This table records the density, lattice parameter a, Poisson's ratio and elastic constant C12 calculated for 6 crystals of space group P4/mmm that contain bismuth. UPET 0.3.1 was used with PET-MAD-S 1.6 throughout.

| crystal | density (g/cm³) | a (Å) | Poisson's ratio | C12 (GPa) |
|---|---|---|---|---|
| InPt6Bi | 18.3 | 4.073 | 0.35 | 152 |
| GaBiN2 | 9.4 | 3.383 | 0.27 | 94 |
| InBiN2 | 9.9 | 3.468 | 0.27 | 94 |
| K2TaBiO6 | 6.9 | 4.087 | 0.20 | 46 |
| Sr2BiH | 5.1 | 5.277 | 0.18 | 20 |
| LiBi | 7.5 | 3.328 | 0.36 | 19 |

No crystal in the table had a Poisson's ratio above that of LiBi, which was 0.36, or below that of Sr2BiH, which was 0.18. Where the Poisson's ratio was higher, the lattice parameter a was usually smaller. One counterexample was InPt6Bi, whose Poisson's ratio of 0.35 was higher than that of GaBiN2, at 0.27. Its lattice parameter a, 4.073 Å, was nevertheless larger than the 3.383 Å found for GaBiN2.